### Degree of spin polarisation near the Fermi level, density of states near the Fermi level and net spin moment per atom of crystals of three elements

For 12 crystals of three elements, the degree of spin polarisation near the Fermi level, density of states near the Fermi level and net spin moment per atom were calculated with revPBE in VASP 6.6.1 and collected in the table below. Relaxed structures were taken from prior PBEsol calculations. The mean atomic mass in the table was not a result of the calculations but followed from the formula.

```
crystal,structure,degree of spin polarisation (%),DOS within 0.2 eV of the Fermi level (states/eV per atom),mean atomic mass (u),net moment per atom (μB)
Fe2PdPt,Pmmm,47.1,0.626,103.30,1.63
Mn6GaSn,P-6m2,33.3,1.241,64.76,1.16
LaMnAu2,P4/mmm,21.5,0.644,146.95,1.04
LaMn2Si2,I4/mmm,6.9,0.586,60.99,0.70
LaMnSi,P4/nmm,67.9,0.711,73.98,0.61
KFe2As2,I4/mmm,63.9,0.792,60.13,0.33
RuPbO3,I4/mcm,40.4,0.571,71.25,0.27
GaRu6Sn,P-6m2,2.9,1.333,99.36,0.25
HfVN2,Imm2,33.7,0.392,64.36,0.22
K2MoCl6,Fm-3m,100.0,0.564,42.98,0.22
ZrVN2,Imm2,31.0,0.449,42.55,0.21
TiNbO4,P-4m2,91.7,0.676,34.13,0.16
```

At the two ends of the range of net spin moment per atom stood Fe2PdPt with 1.63 μB and TiNbO4 with 0.16 μB. A higher mean atomic mass tended to go with a larger net spin moment per atom in this table. Not every pair followed it. GaRu6Sn had a higher mean atomic mass than LaMn2Si2 (99.36 u against 60.99 u), but a net spin moment per atom of 0.25 μB, which was smaller than the 0.70 μB of LaMn2Si2. The 4 crystals that contain manganese averaged 0.88 μB in net spin moment per atom, while all other crystals averaged 0.41 μB.